### Computed Debye temperature, bulk modulus and lattice parameter a of crystals of space group P2 that contain oxygen

We calculated the Debye temperature, bulk modulus and lattice parameter a of 8 crystals of space group P2 that contain oxygen with SevenNet-l3i5, using SevenNet, and collected the results in the table below.

```
crystal     elastic Debye temperature (K)  bulk modulus (GPa)   a (Å)
ZrHfTiNbO8                         343.86               166.4  5.6255
TiSiO4                             370.84                60.7  5.9653
SiSnPb2O8                          380.43               146.9  4.8014
LuTa2InO8                          384.06               155.1  4.9584
HfNbSi2O8                          451.75               188.3  5.2659
SiGe2PbO8                          473.42               168.5  4.5303
ScTa2AlO8                          494.92               192.5  4.6943
ZrHfSiGeO8                         548.52               219.6  4.8390
```

The calculations placed ZrHfSiGeO8 at the top of the range in bulk modulus, with 219.6 GPa, and TiSiO4 at the bottom, with 60.7 GPa. The data showed a general tendency for the bulk modulus to be higher where the Debye temperature was higher. One deviation concerned SiSnPb2O8 and ZrHfTiNbO8. Although SiSnPb2O8 had the higher Debye temperature, with 380.43 K against 343.86 K, its bulk modulus (146.9 GPa) was lower than that of ZrHfTiNbO8 (166.4 GPa).

These results did not indicate whether all listed crystals are accessible in practice, and some of them have been described only on paper.